### Results for crystals of space group R-3m that contain oxygen: band gaps

We computed the band gaps of 15 crystals of space group R-3m that contain oxygen at the r2SCAN level in GPAW, and the table gathers the values. All structures were taken from an earlier relaxation with PBEsol. The mean atomic mass needs no calculation beyond the formula of each crystal.

| crystal | mean atomic mass (u) | band gap (eV) |
|---|---|---|
| Li7AgO4 | 18 | 2.684 |
| Li2VCo3O8 | 26 | 0.545 |
| Li2NbCo3O8 | 29 | 1.613 |
| Li2TaCo3O8 | 36 | 1.759 |
| NiO | 37 | 2.370 |
| Li2Co3BiO8 | 38 | 0.760 |
| NaRhO2 | 39 | 1.688 |
| La2AlFeO6 | 46 | 0.000 |
| ScAgO2 | 46 | 2.621 |
| BaMnO3 | 48 | 1.303 |
| Ba3Mn2O8 | 50 | 1.702 |
| Mo2P2O | 54 | 0.000 |
| RbLaO2 | 64 | 3.818 |
| LaAgO2 | 70 | 3.341 |
| CoPtO2 | 72 | 0.000 |

The band gap grows steadily along Li2VCo3O8 0.545 eV, Li2NbCo3O8 1.613 eV, Li2TaCo3O8 1.759 eV, as one element is replaced by the next one down its group. Knowing the mean atomic mass of a crystal in this set says little about its band gap. Of the crystals listed, 3 contain silver. Their band gap averages 2.882 eV, against 1.296 eV for the remaining ones.